Each row of the table belongs to one of 8 crystals that contain phosphorus and shows its effective hole mass, isotopically pure lattice thermal conductivity at 300 K and maximum zone-centre phonon frequency without LO shift, as VASP 6.6.1 calculates them with PBEsol.

```
crystal      structure  hole mass (mₑ)  lattice thermal conductivity at 300 K, single isotopes (W/(m K))  max. phonon at Γ, no LO shift (cm⁻¹)
AlGa2P2N          Imm2            0.21                                                              28.0                                528.19
Al3Ga2As3P2        R3m            0.23                                                              31.8                                442.31
Al2GaSb2P           Cm            0.17                                                              21.5                                404.79
B6P               R-3m            0.72                                                             217.2                               1057.00
CsMg4P3         P4/mmm            1.25                                                               2.8                                356.82
Al2BSbP2          P3m1            0.27                                                              55.2                                672.18
Ga3AsP2           P3m1            0.16                                                              39.6                                365.76
GaB2P3           I-4m2            0.25                                                              86.1                                727.22
```

The maximum zone-centre phonon frequency without LO shift and the isotopically pure lattice thermal conductivity at 300 K tend to rise together: a higher maximum zone-centre phonon frequency without LO shift usually comes with a higher isotopically pure lattice thermal conductivity at 300 K. Compare AlGa2P2N with Ga3AsP2: the maximum zone-centre phonon frequency without LO shift is 528.19 cm⁻¹ for AlGa2P2N and 365.76 cm⁻¹ for Ga3AsP2, while the isotopically pure lattice thermal conductivity at 300 K is 28.0 W/(m K) and 39.6 W/(m K). So the crystal with the higher maximum zone-centre phonon frequency without LO shift here has the lower isotopically pure lattice thermal conductivity at 300 K. The 3 crystals that contain boron have a mean maximum zone-centre phonon frequency without LO shift of 818.80 cm⁻¹, the others a mean of 419.57 cm⁻¹.